**Crystals of four elements compared by density, mean nearest-neighbour distance and formation energy**

The table lists density, mean nearest-neighbour distance and formation energy for 10 crystals of four elements. All values were calculated with PET-OMAD-S in UPET 0.3.1.

```
crystal     structure  density (g/cm³)  mean nearest-neighbour distance (Å)  formation energy (eV/atom)
CuCSN             R3m            3.043                                1.468                       0.147
ZrSi6Ge3C4        R3m            4.379                                2.062                       0.056
CdSnAsP           R3m            5.229                                2.561                       0.008
AlGa3Sb2N2       Pmm2            5.731                                2.148                      −0.064
Ba2Ag2CS        P-6m2            6.417                                2.680                      −0.083
Li2NbBiSe6        R-3            5.951                                2.602                      −0.512
ZrNb2PdSi4         Pm            6.654                                2.508                      −0.625
TaNb4CN4        P-6m2            9.557                                2.206                      −1.156
Hf2V2CN3         C2/m           10.489                                2.081                      −1.298
Zr8Te3SeN8       Imm2            6.764                                2.318                      −1.621
```

The highest density belongs to Hf2V2CN3 (10.489 g/cm³), and the lowest density to CuCSN (3.043 g/cm³). Sort the rows by density, and the formation energy mostly falls. Ba2Ag2CS and Li2NbBiSe6 go against this. Ba2Ag2CS has the higher density (6.417 g/cm³ against 5.951 g/cm³) but the higher formation energy (−0.083 eV/atom against −0.512 eV/atom). The density of ZrNb2PdSi4 is 6.654 g/cm³, that of Zr8Te3SeN8 is 6.764 g/cm³, nearly the same. The formation energy is −0.625 eV/atom for ZrNb2PdSi4 but −1.621 eV/atom for Zr8Te3SeN8.